### Computed elastic constant C44 and longitudinal speed of sound of crystals that contain nitrogen

For 12 crystals that contain nitrogen, the elastic constant C44 and longitudinal speed of sound were calculated with MACE-MPA-0+D3(BJ) using MACE, and the results are collected in the table.

```
crystal	structure	C44 (GPa)	longitudinal speed of sound (km/s)
AlBN2	P3m1	101.67	11.02
Sc4AlN5	R-3m	155.75	10.10
ScAl5N6	R32	196.54	9.96
NbN	I4_1md	179.38	8.80
Sc2Al2InN5	R3m	125.54	8.70
YScAlN3	P3m1	126.91	8.44
Al2PN	P3m1	39.02	8.14
Y2ScInN4	R3m	102.94	7.19
Zr3Si3N8	R3	59.16	7.05
ScInN2	R3m	35.00	5.98
Sn3N4	P6_3/m	26.59	5.68
InN	wurtzite	48.44	5.28
```

Across the table, the longitudinal speed of sound was generally higher for crystals whose elastic constant C44 was higher. NbN did not follow this tendency. Its elastic constant C44 was higher than that of AlBN2 (179.38 GPa against 101.67 GPa), yet its longitudinal speed of sound was lower, at 8.80 km/s against 11.02 km/s.

Likewise, Al2PN had a longitudinal speed of sound of 8.14 km/s while Zr3Si3N8 had one of 7.05 km/s, which was lower, even though Zr3Si3N8 had the higher elastic constant C44 (59.16 GPa against 39.02 GPa). AlBN2 and Y2ScInN4 had nearly the same elastic constant C44 (101.67 GPa and 102.94 GPa) but a clearly different longitudinal speed of sound: 11.02 km/s against 7.19 km/s. In this set, the elastic constant C44 was highest for ScAl5N6, with 196.54 GPa, and lowest for Sn3N4, with 26.59 GPa.